This table gives the degree of spin polarisation near the Fermi level, density of states near the Fermi level, maximum atomic spin moment and Fermi velocity of 9 crystals of three elements, as obtained from LDA calculations carried out in SIESTA 5.4.2. We did not relax the structures again. They had already been relaxed with PBE.

```
crystal                degree of spin polarisation (%)  DOS within 0.2 eV of the Fermi level (states/eV per atom)  max. spin moment of an atom (μB)  mean Fermi velocity (×10⁵ m/s)
Fe2PdPt (P4/mmm)                                    53                                                        0.7                               2.9                           4.525
Fe2PdPt (P4mm)                                      49                                                        0.8                               2.9                           3.543
Fe2PdRh (P4/mmm)                                    22                                                        1.1                               2.9                           3.050
Fe2PdRu (P4/mmm)                                     1                                                        1.1                               2.3                           2.949
VCuS2 (P-3m1)                                       81                                                        1.0                               1.8                           1.368
CoNiCu (P3m1)                                       68                                                        1.1                               1.6                           2.867
TiFe2Mo (P4/mmm)                                    41                                                        0.9                               1.1                           2.844
Ni2AgAu (C2/m)                                      61                                                        1.2                               0.4                           2.688
HfCoSi (half-Heusler)                               12                                                        1.7                               0.3                           1.638
```

Looking down the table, one sees that the Fermi velocity mostly follows the maximum atomic spin moment: crystals with a larger maximum atomic spin moment usually have a higher Fermi velocity. The trend does not hold for VCuS2 and TiFe2Mo. Although VCuS2 has the larger maximum atomic spin moment of the two (1.8 μB against 1.1 μB), its Fermi velocity is lower than that of TiFe2Mo (1.368 ×10⁵ m/s against 2.844 ×10⁵ m/s). If the table is split into the 4 crystals that contain palladium and the others, the mean maximum atomic spin moment is 2.8 μB for the first group and 1.0 μB for the second.